Calculated net spin moment per atom and volume per atom of crystals that contain iron

For 7 crystals that contain iron we computed the net spin moment per atom and volume per atom at the PBE level in VASP. The results are given in the following table. The mean atomic mass column is derived from the formula alone and is not part of the computed results.

```
crystal	structure	net moment per atom (μB)	volume per atom (Å³)	mean atomic mass (u)
MnFe3Pt4	I4/mmm	1.71	14.17	125
La3Al2FeO9	P4/mmm	0.16	11.18	45
FeBi	Cmcm	0.00	20.64	132
FeAgPt2	P4/mmm	0.99	15.38	138
Fe3Co2NiB2	P2_1	1.15	9.61	46
FeNi7Pt6	P4/mmm	0.26	13.12	117
La5Al15Fe4Au	I4mm	0.00	20.08	61
```

For the volume per atom, the range runs from 9.61 Å³ for Fe3Co2NiB2 up to 20.64 Å³ for FeBi. Broadly speaking, the crystals whose mean atomic mass is higher are also the ones whose volume per atom is larger. One exception is MnFe3Pt4 compared with La5Al15Fe4Au: MnFe3Pt4 has the higher mean atomic mass of the two (125 u against 61 u), yet its volume per atom is smaller (14.17 Å³ against 20.08 Å³). Not every crystal here is known to be makeable. Calculations like these cannot show that, and some exist only on paper.